### Crystals that contain nitrogen: mean nearest-neighbour distance, formation energy, density and minimum direct gap

Below are the mean nearest-neighbour distance, formation energy, density and minimum direct gap of 7 crystals that contain nitrogen. They were calculated with PBE. The program was VASP.

\begin{tabular}{lrrrrr}
\hline
crystal & structure & mean nearest-neighbour distance (Å) & formation energy (eV/atom) & density (g/cm³) & minimum direct gap (eV) \\
\hline
YScIn2N4 & Cm & 2.307 & -0.7254 & 6.639 & 1.1 \\
Sc3Al2BN6 & P3m1 & 1.880 & -1.1708 & 3.289 & 2.7 \\
Al3BN4 & P3m1 & 1.770 & -1.1196 & 3.217 & 4.2 \\
Sc4InB2N7 & Cm & 1.869 & -0.9575 & 4.150 & 0.9 \\
Zr3Sn3N8 & R3 & 2.070 & -0.5071 & 5.542 & 1.1 \\
Mg2NF & P-3m1 & 2.207 & -1.5620 & 2.823 & 0.3 \\
Sc2AlGaN4 & P4/mmm & 2.151 & -1.1275 & 4.790 & 0.7 \\
\hline
\end{tabular}

Zr3Sn3N8 has the highest formation energy in the table, at -0.5071 eV/atom. Mg2NF has the lowest, at -1.5620 eV/atom. In most cases, the crystal with the higher density also has the higher formation energy. Compare YScIn2N4 with Zr3Sn3N8. The density is higher for YScIn2N4 (6.639 g/cm³ against 5.542 g/cm³). The formation energy is lower for YScIn2N4 (-0.7254 eV/atom against -0.5071 eV/atom). This runs against the tendency.